In the table, calculated values of the electron affinity and band gap are given for 7 films that contain germanium. The calculations were performed with VASP at the r2SCAN level. The calculations were based on structures relaxed in advance with PBEsol.

| crystal | crystal structure | film | electron affinity (eV) | band gap (eV) |
|---|---|---|---|---|
| Si3GeC2(100) | Imm2 | 8.0 Å | 5.0 | 0.37 |
| Ge3TeSeS(010) | Cm | 7.9 Å | 4.0 | 0.92 |
| CdGeP2(110) | I-42d | 8.1 Å | 4.5 | 1.03 |
| SiGeSn(100) | Ima2 | 8.2 Å, H-capped | 3.5 | 1.14 |
| Ge2SiN4(010) | P2_1/m | 7.6 Å | 4.7 | 1.37 |
| Si2GeSn(11-20) | P3m1 | 8.1 Å, H-capped | 3.3 | 1.61 |
| GeSnO4(100) | P-42_1m | 4.6 Å | 5.8 | 3.09 |

The electron affinity ranges from 3.3 eV for Si2GeSn(11-20) to 5.8 eV for GeSnO4(100). Within this table, the band gap shows no recognisable trend with the electron affinity.